Results for crystals that contain selenium: mean nearest-neighbour distance, density of states near the Fermi level and Fermi velocity

Calculated values of mean nearest-neighbour distance, density of states near the Fermi level and Fermi velocity are given for 8 crystals that contain selenium. All calculations were carried out in VASP 6.6.1 at the rVV10 level.

```
crystal   structure  mean nearest-neighbour distance (Å)  DOS within 0.2 eV of the Fermi level (states/eV per atom)  mean Fermi velocity (×10⁵ m/s)
AlBSeC         P3m1                                2.094                                                      0.287                            9.12
CdSnSe2      P4/mmm                                2.974                                                      0.199                            7.03
HgSnTeSe        R3m                                3.043                                                      0.440                            6.82
CdPbSe2      P4/mmm                                3.018                                                      0.194                            5.73
WSe3      ReO3 type                                2.493                                                      0.764                            5.53
Hg2SeS       P4/mmm                                2.876                                                      0.517                            5.29
Se2C      CdI2 type                                2.309                                                      0.696                            5.16
Hg2SeS         R-3m                                2.858                                                      0.540                            4.85
```

For most crystals in the table, a higher density of states near the Fermi level is accompanied by a lower Fermi velocity. An exception to this tendency is AlBSeC: its density of states near the Fermi level is higher than that of CdPbSe2 (0.287 states/eV per atom against 0.194 states/eV per atom), yet its Fermi velocity is higher (9.12 ×10⁵ m/s against 5.73 ×10⁵ m/s). An additional exception is observed when WSe3 is compared with Hg2SeS (R-3m). The density of states near the Fermi level of WSe3 is higher (0.764 states/eV per atom against 0.540 states/eV per atom), whereas its Fermi velocity (5.53 ×10⁵ m/s) is higher than that of Hg2SeS (R-3m) (4.85 ×10⁵ m/s). At the upper end of the range of Fermi velocity lies AlBSeC with 9.12 ×10⁵ m/s. At the lower end lies Hg2SeS (R-3m) with 4.85 ×10⁵ m/s.